# Computed formation energy, mean nearest-neighbour distance, effective hole mass and effective electron mass of crystals of 5 elements

Scope: 13 crystals of 5 elements. Quantities: formation energy, mean nearest-neighbour distance, effective hole mass and effective electron mass. All were calculated with r2SCAN+D3(BJ)-ATM in the unnamed plane-wave code.

| crystal | formation energy (eV/atom) | mean nearest-neighbour distance (Å) | hole mass (mₑ) | electron mass (mₑ) |
|---|---|---|---|---|
| ZnH10C10N2F4 (P2_1/c) | −0.5629 | 1.227 | 3.6 | 2.62 |
| Cd2Bi2BrClO4 (Pm) | −1.3841 | 2.262 | 2.0 | 0.58 |
| Y2AlGa2InN6 (P1) | −1.0830 | 1.986 | 1.4 | 0.37 |
| Cs4GeSnICl11 (Cm) | −1.7365 | 2.683 | 1.3 | 0.56 |
| KNaY4Cu2S8 (Amm2) | −1.9847 | 2.560 | 0.8 | 0.71 |
| Ga4Cu2P2SeS3 (C2) | −0.6355 | 2.311 | 0.4 | 0.17 |
| Ga2CuPSeS (C222_1) | −0.6049 | 2.319 | 0.3 | 0.14 |
| Ga4Cu2P2Se3S (C2) | −0.5723 | 2.332 | 0.3 | 0.12 |
| Zn3Al3SbAs2Se3 (Cm) | −0.6472 | 2.445 | 0.3 | 0.15 |
| Zn3Al3Sb2AsSe3 (Cm) | −0.5752 | 2.470 | 0.3 | 0.14 |
| Zn3Ga3SbAs2S3 (Cm) | −0.6286 | 2.383 | 0.2 | 0.15 |
| Zn3Ga3Sb2AsS3 (Cm) | −0.5618 | 2.404 | 0.2 | 0.16 |
| AlGaIn2Sb3As (Cm) | −0.2601 | 2.597 | 0.1 | 0.04 |

In most cases, a larger effective electron mass goes with a larger effective hole mass. Zn3Ga3SbAs2S3 and Ga4Cu2P2Se3S go against this. Zn3Ga3SbAs2S3 has the larger effective electron mass (0.15 mₑ against 0.12 mₑ), yet its effective hole mass is smaller: 0.2 mₑ against 0.3 mₑ. Compare also Zn3Ga3Sb2AsS3 with Ga2CuPSeS. The effective electron mass is larger for Zn3Ga3Sb2AsS3 (0.16 mₑ) than for Ga2CuPSeS (0.14 mₑ). The effective hole mass does not follow. It is smaller for Zn3Ga3Sb2AsS3 (0.2 mₑ) than for Ga2CuPSeS (0.3 mₑ). The effective hole mass of ZnH10C10N2F4 is the largest in the set (3.6 mₑ). The effective hole mass of AlGaIn2Sb3As is the smallest (0.1 mₑ).